Here are 8 point defects in crystals that contain oxygen, each with its maximum atomic spin moment and maximum gap near the Fermi level. The numbers come from calculations with RPBE, run in GPAW 26.7.0. A separate method, PBE, was used to relax the structures first.

| crystal | crystal structure | defect | max. spin moment of an atom (μB) | max. gap near the Fermi level (eV) |
|---|---|---|---|---|
| Pt3PO4F3 | R3 | 25% N | 0.248 | 1.1 |
| Y2TaNbO8 | C2 | Y vacancy (site 1 of 2), cell of 23 atoms | 0.363 | 3.1 |
| SiGeO4 | C222_1 | F-doped, cell of 24 atoms | 0.238 | 1.7 |
| Zr3HfO8 | Amm2 | Lu-doped, cell of 24 atoms | 0.051 | 4.2 |
| ZnGeO3 | R-3 | 25% Ga | 0.087 | 2.1 |
| MgScGaO4 | R3m | Mg-on-Ga antisite, cell of 28 atoms | 0.164 | 3.3 |
| YAl3O6 | C2/m | Al vacancy (6-fold site), cell of 29 atoms | 0.260 | 4.6 |
| HfO2 | P4_2/nmc | Ta-doped, cell of 24 atoms | 0.703 | 3.8 |

The Al vacancy in YAl3O6 has the largest maximum gap near the Fermi level in the table. The smallest belongs to Pt3PO4F3 with 25% N. The maximum atomic spin moment and the maximum gap near the Fermi level do not follow each other in any obvious way.